# Calculated elastic constant C44 and volume per atom of crystals that contain rubidium

For 10 crystals that contain rubidium we calculated the elastic constant C44 and volume per atom with r2SCAN, using VASP. The results are collected in the table below.

| crystal | structure | C44 (GPa) | volume per atom (Å³) |
|---|---|---|---|
| RbMgF3 | cubic perovskite | 56 | 13.29 |
| RbMnF3 | cubic perovskite | 31 | 15.16 |
| RbIO3 | R3m | 19 | 18.56 |
| RbBrO3 | R3m | 16 | 17.89 |
| Rb2TiCl6 | Fm-3m | 11 | 27.61 |
| RbMgBi | P4/nmm | 9 | 35.93 |
| Rb2WI6 | Fm-3m | 8 | 40.90 |
| Rb2PtH6 | Fm-3m | 8 | 17.11 |
| Rb2PtI6 | Fm-3m | 8 | 40.89 |
| RbPbBr3 | cubic perovskite | 4 | 41.42 |

- The elastic constant C44 broadly decreases as the volume per atom increases across the table.
- This tendency is not without exceptions. Rb2TiCl6 has a larger volume per atom than Rb2PtH6 (27.61 Å³ against 17.11 Å³), yet its elastic constant C44 is higher (11 GPa against 8 GPa).
- The highest elastic constant C44 in the table is that of RbMgF3 (56 GPa), and the lowest is that of RbPbBr3 (4 GPa).